Point defects in crystals that contain titanium: distance to the site's neighbours and substitution energy

The values in the table are computed ones: the distance to the site's neighbours and substitution energy of 18 point defects in crystals that contain titanium, from PET-MAD-S 1.6 runs in UPET 0.3.1.

```
crystal     crystal structure                                                               defect  mean distance to neighbours (Å)  substitution energy (eV)
ZrTiC2                   R-3m                                            Y-doped, cell of 28 atoms                           2.4001                     2.074
TiTaAl8                  P2/m                                           Pb-doped, cell of 40 atoms                           2.9639                     1.602
Ti4AlInC2               P-6m2                                            B-doped, cell of 32 atoms                           2.1650                     1.589
Ti6Al16Ir7              Fm-3m                                           Sn-doped, cell of 29 atoms                           2.7376                     1.567
Ti3AlC                  Pm-3m                                            B-doped, cell of 35 atoms                           2.1318                     1.426
HfTiB4                 P6/mmm                                           Nb-doped, cell of 24 atoms                           2.4243                     0.775
Ti2CN                  P4/mmm                                           Zr-doped, cell of 32 atoms                           2.2180                     0.606
TiAl                   P4/mmm                                           In-doped, cell of 32 atoms                           2.8844                     0.484
Sr2TiNbO6                I4/m                                           Ca-doped, cell of 30 atoms                           2.7824                     0.457
Ti2Pd                  I4/mmm                                           Nb-doped, cell of 27 atoms                           2.9538                     0.431
Ti3VSi4                  Pmmm                                           Zr-doped, cell of 32 atoms                           2.8462                     0.260
TiN                    I4/mmm  F-doped, +0.75% biaxial strain in the (001) plane, cell of 32 atoms                           2.3013                    -0.310
Ti4AlGeC2               P-6m2                                           As-doped, cell of 32 atoms                           2.8825                    -0.441
TiMo7N8                  P3m1                                            F-doped, cell of 32 atoms                           2.3582                    -0.465
SrTi2PbO6                I4mm                                           Hf-doped, cell of 30 atoms                           2.0323                    -0.765
TiTaNb2N4                P3m1                                           Zr-doped, cell of 32 atoms                           2.2328                    -1.110
Ti4TeSe3S4                  –                                    Cl-doped, sheet, cell of 36 atoms                           2.6057                    -1.178
TiTaC2                   R-3m                                            F-doped, cell of 28 atoms                           2.3944                    -2.466
```

Sorted from the highest substitution energy to the lowest substitution energy, the list starts with Y-doped ZrTiC2 at 2.074 eV and ends with F-doped TiTaC2 at -2.466 eV. We looked for a trend between the distance to the site's neighbours and the substitution energy here and found none worth stating. For F-doped TiMo7N8 the distance to the site's neighbours is 2.3582 Å, for F-doped TiTaC2 it is 2.3944 Å, almost the same. Their substitution energy, on the other hand, is -0.465 eV and -2.466 eV.